## Computed volume per atom and density for crystals that contain sulfur

Below are 15 crystals that contain sulfur. The columns give their volume per atom and density. These values come from SevenNet-l3i5 calculations in SevenNet 0.13.0. The mean atomic mass does not come from the calculations. The formula fixes it. These results do not tell us whether every crystal here can be made. Some of them exist only on paper.

```
crystal     structure  mean atomic mass (u)  volume per atom (Å³)  density (g/cm³)
RuS2             Pa-3                 55.06                15.065             6.07
ReSnTe2S2        Imm2                104.04                28.532             6.05
W2SO9            Cmmm                 45.31                13.646             5.51
Cd6Te3Se2S         Cm                103.94                32.361             5.33
La2HS2F         P-6m2                 60.32                19.065             5.25
La2ZrS2N2       P-6m2                 65.88                20.824             5.25
Zn4Te3S         P-43m                 84.55                27.106             5.18
VS               Pnma                 41.50                13.608             5.06
Ge3SnS4          Pmmm                 58.10                21.483             4.49
ZnCd3S4         P-43m                 66.36                24.560             4.49
Zn3CdS4         P-43m                 54.60                21.620             4.19
MnCdS2         Pmn2_1                 57.87                24.147             3.98
Al2GaInS5O         P1                 41.48                19.597             3.51
Li2NbSbS6          R3                 42.09                20.149             3.47
Mg3Al2S6           R3                 29.02                23.637             2.04
```

Crystals with a larger volume per atom mostly have a higher mean atomic mass as well. This is a tendency, not a strict rule. An exception: Mg3Al2S6 has a volume per atom of 23.637 Å³, above the 15.065 Å³ of RuS2. Its mean atomic mass, 29.02 u, is lower than the 55.06 u of RuS2.

Zn3CdS4 and La2HS2F likewise go against the tendency. The volume per atom of Zn3CdS4 (21.620 Å³) is larger than that of La2HS2F (19.065 Å³). Even so, the mean atomic mass of Zn3CdS4 (54.60 u) is lower than that of La2HS2F (60.32 u). The largest volume per atom belongs to Cd6Te3Se2S, with 32.361 Å³. The smallest belongs to VS, with 13.608 Å³.